FLEUR calculations with PW91 give the densities of states near the Fermi level listed here for 16 crystals of space group P-6m2. All geometries come from an earlier relaxation with PBEsol. The mean atomic mass follows directly from the composition and was not calculated.

```
crystal     mean atomic mass (u)  DOS within 0.2 eV of the Fermi level (states/eV per atom)
NaSn2AsBr2                 82.52                                                       0.12
ZrWN2                      75.77                                                       0.15
InCdAu2Sn                 147.98                                                       0.35
MgInAu2Sn                 130.35                                                       0.36
InAu2HgSn                 165.61                                                       0.38
HfVN2                      64.36                                                       0.44
NbMoN2                     54.22                                                       0.45
HfTaNi6                    88.95                                                       0.46
Hf2GeO3                    79.60                                                       0.60
RuWCN                      77.73                                                       0.66
RuMoCN                     55.76                                                       0.69
Lu2NiSi3                   82.15                                                       0.69
NbCo6W                     78.79                                                       0.96
Ru6WMo                    110.78                                                       1.00
TiRu6Mo                    93.78                                                       1.25
Nd2NiSi3                   71.90                                                       4.95
```

The highest density of states near the Fermi level belongs to Nd2NiSi3 (4.95 states/eV per atom), the lowest to NaSn2AsBr2 (0.12 states/eV per atom). Here the density of states near the Fermi level says little about the mean atomic mass. Averaged over the 3 crystals that contain nickel, the density of states near the Fermi level is 2.03 states/eV per atom. The remaining crystals average 0.57 states/eV per atom.